## Calculated values of Young's modulus and density across crystals that contain nitrogen

For 9 crystals that contain nitrogen, we report the Young's modulus and density as obtained from calculations with PET-MAD-S 1.6, run in UPET. The mean atomic mass listed here follows from the formula and is therefore independent of the calculations.

| crystal | structure | Young's modulus (GPa) | mean atomic mass (u) | density (g/cm³) |
|---|---|---|---|---|
| Y2Sc5AlN8 | P4/mmm | 341.96 | 34 | 4.7 |
| Li7Au2N3 | R-3m | 108.58 | 40 | 5.8 |
| Ga2InN3 | I4/mmm | 302.43 | 49 | 7.8 |
| In3SbAsN | Cm | 68.09 | 93 | 6.1 |
| ScGa4In3N8 | P1 | 188.76 | 49 | 6.1 |
| Cd2SiGeN4 | P3m1 | 150.19 | 48 | 6.2 |
| HfMo3N4 | P-3m1 | 428.00 | 65 | 10.4 |
| Zr3HfC2N2 | Cmmm | 378.24 | 63 | 8.4 |
| Zr2HfTi2N5 | Immm | 344.81 | 53 | 7.9 |

A higher Young's modulus mostly goes together with a higher density in this set, with some exceptions. Set against Cd2SiGeN4, Y2Sc5AlN8 breaks the pattern: with 341.96 GPa its Young's modulus is higher than the 150.19 GPa of Cd2SiGeN4, but with 4.7 g/cm³ its density is lower than the 6.2 g/cm³ of Cd2SiGeN4. Y2Sc5AlN8 and Zr2HfTi2N5 have nearly the same Young's modulus, 341.96 GPa and 344.81 GPa, but clearly different densities, 4.7 g/cm³ and 7.9 g/cm³. The Young's modulus ranges from 68.09 GPa for In3SbAsN up to 428.00 GPa for HfMo3N4.